Computed densities of states near the Fermi level in crystals that contain niobium

The table below lists the densities of states near the Fermi level of 11 crystals that contain niobium, which I calculated with LDA in ABINIT 10.8.3. These values rest on structures that had already been relaxed, using PBEsol rather than the present method. Unlike the other values, the mean atomic mass follows from the chemical formula and not from the calculations. These calculations do not tell me whether all of these crystals can be made, and some of them exist only on paper.

| crystal | structure | mean atomic mass (u) | DOS within 0.2 eV of the Fermi level (states/eV per atom) |
|---|---|---|---|
| Nb3Al2W3 | R32 | 110.53 | 0.92 |
| Ta3Nb3Al2 | R32 | 109.44 | 1.41 |
| TiNbRu6 | P4/mmm | 93.40 | 1.21 |
| TaNbC2 | P-3m1 | 74.47 | 0.46 |
| Zr2TaNbSi4 | Pmmm | 71.08 | 0.54 |
| Zr2TiNbSi4 | Pmm2 | 54.45 | 0.57 |
| NbN | NiAs type | 53.46 | 0.20 |
| NbN | WC type | 53.46 | 0.12 |
| Zr2NbCN2 | I4mm | 52.56 | 0.30 |
| NbAl3 | I4/mmm | 43.46 | 0.13 |
| NbVO4 | P-4m2 | 34.64 | 0.42 |

Of the crystals in the table, Ta3Nb3Al2 has the highest density of states near the Fermi level (1.41 states/eV per atom) and NbN (WC type) the lowest (0.12 states/eV per atom). As a rough rule, the higher the density of states near the Fermi level, the higher the mean atomic mass, with some exceptions. Compare NbVO4 and NbN (WC type). The density of states near the Fermi level is 0.42 states/eV per atom for NbVO4 and 0.12 states/eV per atom for NbN (WC type), the mean atomic mass 34.64 u and 53.46 u. Here the crystal with the higher density of states near the Fermi level has the lower mean atomic mass, contrary to the trend.